Crystals of three elements: Fermi velocity and density of states near the Fermi level

We report here the Fermi velocity and density of states near the Fermi level of 17 crystals of three elements, as calculated at the AM05 level in Quantum ESPRESSO. All calculations were carried out on structures relaxed beforehand with r2SCAN. The mean atomic mass is not a calculated quantity but follows directly from the chemical formula.

| crystal | mean Fermi velocity (×10⁵ m/s) | DOS within 0.2 eV of the Fermi level (states/eV per atom) | mean atomic mass (u) |
|---|---|---|---|
| GePb2C (R3m) | 5.575 | 0.24 | 124.76 |
| CuPd2Sn (Heusler) | 8.864 | 0.40 | 98.77 |
| TaWN2 (Imm2) | 5.536 | 0.34 | 98.20 |
| TaWC2 (Pmm2) | 3.654 | 0.63 | 97.20 |
| CuPd2Ge (Heusler) | 7.120 | 0.47 | 87.25 |
| Zn2CuAg (P4/mmm) | 12.013 | 0.25 | 75.54 |
| Ni2CuSn (F-43m) | 6.139 | 0.56 | 74.91 |
| InNi2Cu (F-43m) | 5.603 | 0.60 | 73.94 |
| ZnGeAs2 (R3m) | 4.708 | 0.16 | 71.96 |
| FeNi2Pd (R3m) | 2.548 | 1.27 | 69.91 |
| TaCrN2 (Imm2) | 2.681 | 0.57 | 65.24 |
| VWC2 (Pmm2) | 2.967 | 0.75 | 64.70 |
| WSiC2 (P-4m2) | 4.002 | 0.68 | 58.99 |
| TaSiC2 (P-4m2) | 4.051 | 0.51 | 58.26 |
| MgZn2Cu (P4/mmm) | 11.727 | 0.23 | 54.65 |
| V2CrFe (Heusler) | 2.779 | 0.52 | 52.43 |
| MoSiC2 (P-4m2) | 3.776 | 0.69 | 37.01 |

A higher density of states near the Fermi level is, on the whole, accompanied by a lower Fermi velocity. This tendency is not without exceptions. CuPd2Sn has a higher density of states near the Fermi level than ZnGeAs2 (0.40 states/eV per atom against 0.16 states/eV per atom), yet its Fermi velocity is higher (8.864 ×10⁵ m/s against 4.708 ×10⁵ m/s). Another departure from the tendency concerns InNi2Cu and TaSiC2, with density of states near the Fermi level values of 0.60 states/eV per atom and 0.51 states/eV per atom and Fermi velocity values of 5.603 ×10⁵ m/s and 4.051 ×10⁵ m/s, respectively, so that the higher density of states near the Fermi level is here accompanied by the higher Fermi velocity.